Crystals that contain hafnium: band gaps

For 10 crystals that contain hafnium, the table gives the band gaps obtained from PBEsol0 calculations in VASP. All calculations start from structures previously relaxed with PBEsol. Mean atomic masses in the table follow directly from the formulas and are not results of the calculations.

| crystal | mean atomic mass (u) | band gap (eV) |
|---|---|---|
| HfNiSn (half-Heusler) | 118.6 | 1.2 |
| HfC (P6_3mc) | 95.3 | 0.0 |
| Hf2Pb4Sb2O13 (Imm2) | 78.0 | 3.1 |
| BaSrHf2O6 (Amm2) | 67.8 | 5.8 |
| ZrHf2Sn3N8 (C2/m) | 65.5 | 1.9 |
| Zr2HfSn3N8 (C2/m) | 59.2 | 1.8 |
| HfGeO4 (Cmmm) | 52.5 | 4.0 |
| ZrHf2TiO8 (P-42m) | 52.0 | 5.9 |
| HfSiGeN4 (I2_12_12_1) | 47.9 | 4.6 |
| HfSiO4 (Cmmm) | 45.1 | 4.1 |

Where the mean atomic mass is higher, the band gap is usually smaller. The tendency does not hold for BaSrHf2O6 and HfGeO4. Of the two, BaSrHf2O6 has the higher mean atomic mass (67.8 u against 52.5 u), while its band gap is larger: 5.8 eV against 4.0 eV. Among these crystals, ZrHf2TiO8 has the largest band gap, at 5.9 eV, while HfC has the smallest, at 0.0 eV. Averaged over the 5 crystals that contain oxygen, the band gap comes to 4.6 eV. For the others the mean is 1.9 eV.

Calculations of this kind do not show whether all of these crystals can be made, and some exist only on paper.